Band gaps for a set of crystals of four elements

The following table gives calculated values for 10 crystals of four elements: the band gaps, obtained with PBE in CP2K. The crystal structures were relaxed beforehand with PBEsol. Unlike the other columns, the mean atomic mass comes from the formula alone and was not calculated.

| crystal | structure | band gap (eV) | mean atomic mass (u) |
|---|---|---|---|
| LiTi2BiO6 | R3 | 2.660 | 40.8 |
| Li2NbVO6 | R3 | 2.566 | 25.4 |
| NaMnPO4 | Pnma | 2.262 | 24.7 |
| GaBSO2 | Ima2 | 1.544 | 28.9 |
| AlGaAsP | Pm | 1.309 | 50.7 |
| Lu3NiPt2Bi3 | Imm2 | 0.000 | 177.9 |
| Ta3W2MoN6 | P3 | 0.000 | 90.9 |
| VW3Si7Ge | Imm2 | 0.000 | 72.6 |
| HfSi5Ge3C3 | P3m1 | 0.000 | 47.7 |
| ZrNbPb2O6 | P4/mmm | 0.000 | 69.5 |

A mean band gap of 1.806 eV is found for the 5 crystals that contain oxygen, against 0.262 eV for the remaining ones. There is a general trend in the table. When the band gap is larger, the mean atomic mass is in most cases lower. The trend does not hold for LiTi2BiO6 and NaMnPO4. Although LiTi2BiO6 has the larger band gap, 2.660 eV compared with 2.262 eV, its mean atomic mass of 40.8 u is higher than that of NaMnPO4, 24.7 u. As is usual for PBE, these band gaps are likely smaller than measured ones.